I used GPAW with PBE to calculate the ionisation energy and band gap of 11 films with (11-20) faces, and the table lists the results.

| crystal | crystal structure | film | ionisation energy (eV) | band gap (eV) |
|---|---|---|---|---|
| SiGe5C2(11-20) | – | 7 Å, Si at the surface | 4.68 | 0.220 |
| Rb4AuIrC4(11-20) | P-3m1 | 11.0 Å | 1.88 | 0.509 |
| AlGa2As3(11-20) | P3m1 | 10.2 Å | 5.07 | 0.836 |
| GeSnSe2(11-20) | R3m | 8.2 Å | 4.81 | 0.868 |
| AlIn2SbAs2(11-20) | P3m1 | 8.7 Å | 4.92 | 0.978 |
| CaGa2As2(11-20) | R-3m | 4.0 Å | 4.08 | 1.046 |
| NaBiTe2(11-20) | R-3m | 4.5 Å | 4.82 | 1.548 |
| ZnTe(11-20) | wurtzite | 10.9 Å | 5.31 | 1.847 |
| CsRbICl(11-20) | R3m | 10.2 Å | 5.15 | 3.524 |
| BaCaF4(11-20) | R-3m | 6.3 Å | 6.23 | 5.236 |
| RbClO3(11-20) | R3m | 6.1 Å | 6.49 | 5.333 |

At 6.49 eV, the ionisation energy of RbClO3(11-20) is the highest in the set. The lowest ionisation energy belongs to Rb4AuIrC4(11-20), with 1.88 eV. The table shows a general trend of larger band gaps in crystals with higher ionisation energies. Compared with CaGa2As2(11-20), AlGa2As3(11-20) has a higher ionisation energy, 5.07 eV against 4.08 eV. Its band gap, however, is smaller: 0.836 eV for AlGa2As3(11-20) and 1.046 eV for CaGa2As2(11-20).